For 11 crystals of space group Pm that contain selenium, the band gaps were calculated with LDA using GPAW, and the results are collected below. The structures used here come from an earlier relaxation with PBEsol. Unlike the other columns, the mean atomic mass is not computed but simply read off from the formula.

| crystal | mean atomic mass (u) | band gap (eV) |
|---|---|---|
| Mg2Cd2HgSe4S | 82.2 | 0.3 |
| Zn8Cd2TeSeS8 | 60.5 | 0.5 |
| PdPt7Se8 | 131.5 | 0.0 |
| Zn2Hg4Te3Se2S | 125.5 | 0.0 |
| GeSnSe2 | 87.3 | 0.0 |
| ZnCdSeS | 72.2 | 0.8 |
| Zn2Hg4Te3Se3 | 129.4 | 0.0 |
| MgZn8CdSe10 | 72.5 | 1.0 |
| MgZn3Se4 | 67.0 | 1.3 |
| Pt4Te2Se3S3 | 114.1 | 0.0 |
| MgZn2CdSe4 | 72.9 | 0.9 |

Averaged over the 4 crystals that contain magnesium, the band gap is 0.9 eV. For the rest it is 0.2 eV. A larger band gap tends to come with a lower mean atomic mass in this table. MgZn8CdSe10 and Zn8Cd2TeSeS8 go against this: MgZn8CdSe10 has a band gap of 1.0 eV and Zn8Cd2TeSeS8 one of 0.5 eV, but the mean atomic mass is 72.5 u for MgZn8CdSe10 and 60.5 u for Zn8Cd2TeSeS8, so that of MgZn8CdSe10 is higher.